This table contains effective electron mass and minimum optical phonon frequency of 8 crystals of four elements, computed at the BEEF-vdW level with VASP 6.6.1.

```
crystal	structure	electron mass (mₑ)	min. optical phonon at Γ (cm⁻¹)
Ca2ScTaO6	Fm-3m	0.59	-215.98
ScTaSn2O6	Fm-3m	0.28	-167.98
AlGaIn2S4	I-42m	0.25	-49.24
Mg2Al2Te2S3	P-3m1	0.37	27.89
Mg2AlAgSe4	I-42m	0.18	43.87
MgBeGe2As4	I-4	0.20	82.08
MgBeSi2As4	I-4	0.24	93.05
ZnBeGe2N4	I-4	0.24	192.37
```

The minimum optical phonon frequency ranges from -215.98 cm⁻¹ for Ca2ScTaO6 to 192.37 cm⁻¹ for ZnBeGe2N4. In general, the minimum optical phonon frequency is lower where the effective electron mass is larger. One exception is given by ZnBeGe2N4 and Mg2AlAgSe4, with values of effective electron mass of 0.24 mₑ and 0.18 mₑ and values of minimum optical phonon frequency of 192.37 cm⁻¹ and 43.87 cm⁻¹. Here the crystal with the larger effective electron mass, ZnBeGe2N4, has the higher minimum optical phonon frequency. Averaged over the 3 crystals that contain beryllium, the minimum optical phonon frequency is 122.50 cm⁻¹. The remaining crystals average -72.29 cm⁻¹. A negative value in the table below is to be read as an imaginary phonon frequency. Any such value shows that the structure, as given, is not stable.